The table below lists the bulk modulus, shear modulus and maximum zone-centre phonon frequency without LO shift of 14 crystals of space group Fmmm, calculated with EAM in LAMMPS.

```
crystal    bulk modulus (GPa)  shear modulus (GPa)  max. phonon at Γ, no LO shift (cm⁻¹)
W6Mo                      305               153.71                                254.34
TiW6                      261               128.35                                272.28
TiW4                      244               118.81                                271.67
AgW6                      256               116.21                                232.36
Ti2W5                     221               106.22                                273.61
TiMo6                     230               105.33                                286.86
AgW4                      239               104.68                                226.63
Ta2Mo3                    233                96.01                                265.34
AgMo4                     197                87.36                                274.71
AgW2                      203                82.63                                199.66
Ti3W4                     188                65.54                                279.45
Fe2Co3Ni3                 161                60.23                                311.57
FeCo7                     170                55.43                                313.13
Fe4Ni                     181                54.36                                400.29
```

Start with the extremes: the bulk modulus is highest for W6Mo, at 305 GPa, and lowest for Fe2Co3Ni3, at 161 GPa. There is a clear tendency in the table. Crystals whose bulk modulus is higher usually have a shear modulus that is higher. An exception is AgW4: its bulk modulus is higher than that of Ti2W5 (239 GPa against 221 GPa), yet its shear modulus is lower (104.68 GPa against 106.22 GPa). Take the 3 crystals that contain iron. Their mean bulk modulus is 171 GPa, against 234 GPa for the others.